## Worked example: ionisation energy and electron affinity of films that contain hydrogen

Consider 10 films that contain hydrogen. For each of them, ionisation energy and electron affinity were calculated with PBEsol, using GPAW, and the results are collected in the table.

```
crystal         crystal structure                              film  ionisation energy (eV)  electron affinity (eV)
Cs2HF(11-20)                 R-3m                             8.6 Å                     3.1                    0.67
CsHF2(100)                 I4/mcm                            15.3 Å                     7.5                    1.09
Sr3H2F4(111)                    –            10 Å, H at the surface                     5.6                    1.24
LiH(110)                rock salt                             7.0 Å                     4.1                    1.37
Ca2HN(10-10)                P-3m1                             6.0 Å                     3.6                    1.60
Ba2PtH6(110)                 Cmce                            10.9 Å                     3.7                    1.76
Li2HCl(11-20)                R-3m                             8.3 Å                     5.2                    1.79
NaLi2H3(10-10)              P-3m1                             5.3 Å                     4.6                    2.08
SiGe3H(010)                     –  13 Å, H-capped, H at the surface                     4.3                    3.96
Ge3H(111)                       –  10 Å, H-capped, H at the surface                     4.5                    3.98
```

Of all entries, CsHF2(100) shows the highest ionisation energy (7.5 eV), while Cs2HF(11-20) shows the lowest (3.1 eV). Plotted against each other, electron affinity and ionisation energy would show no clear trend in this table. The 3 crystals that contain fluorine have a mean ionisation energy of 5.4 eV. The others average 4.3 eV.